For 12 crystals that contain selenium, the formation energy and mean nearest-neighbour distance were calculated with PBE+D3(BJ) using GPAW. The values are given below.

| crystal | formation energy (eV/atom) | mean nearest-neighbour distance (Å) |
|---|---|---|
| Pt2Se3S (C2/m) | −0.384 | 2.468 |
| Ga6Te2Se3S (P321) | −0.497 | 2.466 |
| TaNbSe2S2 (P3m1) | −1.008 | 2.508 |
| ZrSe2 (CdI2 type) | −1.352 | 2.682 |
| Al8Te3Se3S2 (P3m1) | −0.532 | 2.496 |
| In8Te2Se3S3 (P3m1) | −0.457 | 2.658 |
| CdSbSe3 (C2/m) | −0.179 | 2.570 |
| TaWSe4 (C2/m) | −0.676 | 2.550 |
| Ta2GaBiSe8 (P2) | −0.521 | 2.548 |
| TaSn4SeS9 (P3m1) | −0.621 | 2.563 |
| TiPtSe4 (P2/m) | −0.655 | 2.539 |
| TiReSe4 (P-6m2) | −0.569 | 2.533 |

When formation energy is compared with mean nearest-neighbour distance, no clear pattern is found for these crystals. The largest mean nearest-neighbour distance in the table is found for ZrSe2 (2.682 Å), and the smallest mean nearest-neighbour distance for Ga6Te2Se3S (2.466 Å).